### Crystals that contain strontium: density and mean nearest-neighbour distance

The table contains 11 crystals that contain strontium together with their density and mean nearest-neighbour distance, which were calculated with SevenNet-l3i5 in SevenNet. No calculation was needed for the mean atomic mass, as it was obtained from the formula of each crystal.

```
crystal,structure,mean atomic mass (u),density (g/cm³),mean nearest-neighbour distance (Å)
SrAl2Ge2O8,P-3,31.9,3.508,1.814
SrZnO2,R-3m,46.2,3.940,1.969
BaSrTi2O6,Pmm2,41.7,5.345,2.063
SrCePdO4,I4mm,56.9,6.391,2.132
SrHf2PbO6,Pmm2,74.8,8.614,2.169
SrHfO3,Imma,62.8,7.496,2.178
Sr2HfSnO6,P4/mbm,56.8,6.817,2.188
SrCrO2,P4/mmm,42.9,4.963,2.195
BaSrZr2O6,Imm2,50.3,5.615,2.227
BaSr3Cl4F4,I4mm,51.5,3.985,2.740
SrCl2,I4_1/amd,52.8,2.316,2.906
```

I found that a higher density usually went together with a higher mean atomic mass. An exception to this was BaSrTi2O6: its density (5.345 g/cm³) was higher than that of SrCl2 (2.316 g/cm³), but its mean atomic mass (41.7 u) was lower than that of SrCl2 (52.8 u). Although its atoms were heavier, SrCl2 was less dense than BaSrTi2O6 because they took up more room, with a volume per atom of 37.9 Å³ against 12.9 Å³.